### Crystals that contain boron: product of resistivity and mean free path, density of states near the Fermi level and c-axis Drude plasma energy

Each row of the table is one of 6 crystals that contain boron, and the columns give the product of resistivity and mean free path, density of states near the Fermi level and c-axis Drude plasma energy. All values come from calculations with r2SCAN, run in the unnamed code. The crystal structures had been relaxed with PBEsol before these calculations were made.

| crystal | structure | resistivity × mean free path (×10⁻¹⁶ Ω m²) | DOS within 0.2 eV of the Fermi level (states/eV per atom) | c-axis Drude plasma energy (eV) |
|---|---|---|---|---|
| VB2 | P6/mmm | 7.204 | 0.37 | 6.9 |
| TaSiB2 | R-3m | 7.391 | 0.46 | 7.4 |
| Hf2BC | R-3m | 10.455 | 0.36 | 4.6 |
| Pd2BC2 | I4/mmm | 11.857 | 0.35 | 3.6 |
| Ag2BC2 | I4/mmm | 12.690 | 0.33 | 1.0 |
| Sc2BC2 | I4/mmm | 15.733 | 0.34 | 5.3 |

As a general tendency, the c-axis Drude plasma energy is higher where the density of states near the Fermi level is higher. Hf2BC and Sc2BC2 go against this tendency. The density of states near the Fermi level of Hf2BC (0.36 states/eV per atom) is higher than that of Sc2BC2 (0.34 states/eV per atom), yet its c-axis Drude plasma energy (4.6 eV) is lower than the c-axis Drude plasma energy of Sc2BC2 (5.3 eV). Of all crystals in the table, TaSiB2 has the highest c-axis Drude plasma energy (7.4 eV) and Ag2BC2 the lowest (1.0 eV).